This table holds calculated values, not measured ones: the density of states near the Fermi level, mean nearest-neighbour distance and basal-plane Drude plasma energy of 6 crystals that contain silver, obtained with PBEsol in VASP. Unlike the other columns, the mean atomic mass follows from the formula alone.

```
crystal  structure  DOS within 0.2 eV of the Fermi level (states/eV per atom)  mean nearest-neighbour distance (Å)  basal-plane Drude plasma energy (eV)  mean atomic mass (u)
Ag2Sb         R-3m                                                      0.293                                2.863                                   8.1                   112
InAg2Au      P-6m2                                                      0.250                                2.883                                   7.2                   132
AgRu3       I4/mmm                                                      1.278                                2.669                                   7.1                   103
AlAg          P3m1                                                      0.279                                2.720                                   6.9                    67
CoCu2Ag      P-6m2                                                      0.699                                2.522                                   6.6                    73
AgW3          R-3m                                                      0.575                                2.662                                   5.4                   165
```

As a tendency, the basal-plane Drude plasma energy and the mean nearest-neighbour distance rise together in this table. The tendency does not hold for Ag2Sb and InAg2Au. The basal-plane Drude plasma energy of Ag2Sb is 8.1 eV and that of InAg2Au is 7.2 eV, but the mean nearest-neighbour distance of Ag2Sb, 2.863 Å, is smaller than the 2.883 Å of InAg2Au. The largest mean nearest-neighbour distance in the table belongs to InAg2Au, at 2.883 Å, and the smallest to CoCu2Ag, at 2.522 Å.